Crystals of three elements: calculated effective hole mass and minimum direct gap

The values in the table were obtained from GLLB-SC calculations in GPAW and cover the effective hole mass and minimum direct gap of 12 crystals of three elements. Structural relaxation had been carried out earlier with HSE06, and the relaxed structures were used as given. The column for mean atomic mass was filled in from the formulas, not from the calculations.

| crystal | structure | hole mass (mₑ) | mean atomic mass (u) | minimum direct gap (eV) |
|---|---|---|---|---|
| V2Zn2O7 | C2/m | 2.32 | 31 | 4.1 |
| KTlO | C2/m | 1.89 | 86 | 3.4 |
| Ca2SiO4 | I4/mmm | 1.38 | 25 | 8.7 |
| GaAgO2 | R-3m | 0.90 | 52 | 2.8 |
| Ba3Se2S | Immm | 0.62 | 100 | 4.3 |
| AgGaS2 | P3m1 | 0.59 | 60 | 2.1 |
| GaCuS2 | I-42d | 0.50 | 49 | 2.2 |
| ScCuSe2 | R-3m | 0.45 | 67 | 2.8 |
| Al3BP4 | Amm2 | 0.37 | 27 | 1.7 |
| AlCuTe2 | I-42d | 0.36 | 86 | 2.4 |
| Al3GaP4 | Amm2 | 0.34 | 34 | 2.7 |
| GaCuTe2 | I-42d | 0.17 | 97 | 0.9 |

A larger effective hole mass tended to go with a larger minimum direct gap in this set. The tendency did not hold for AgGaS2 and Al3GaP4. Although the effective hole mass of AgGaS2 was larger (0.59 mₑ, compared with 0.34 mₑ), its minimum direct gap came out smaller (2.1 eV, compared with 2.7 eV). A mean effective hole mass of 1.62 mₑ was found for the 4 crystals that contain oxygen, and one of 0.42 mₑ for all others. The effective hole mass ranged from 0.17 mₑ for GaCuTe2 to 2.32 mₑ for V2Zn2O7, so these two crystals had the smallest and the largest effective hole mass in the set.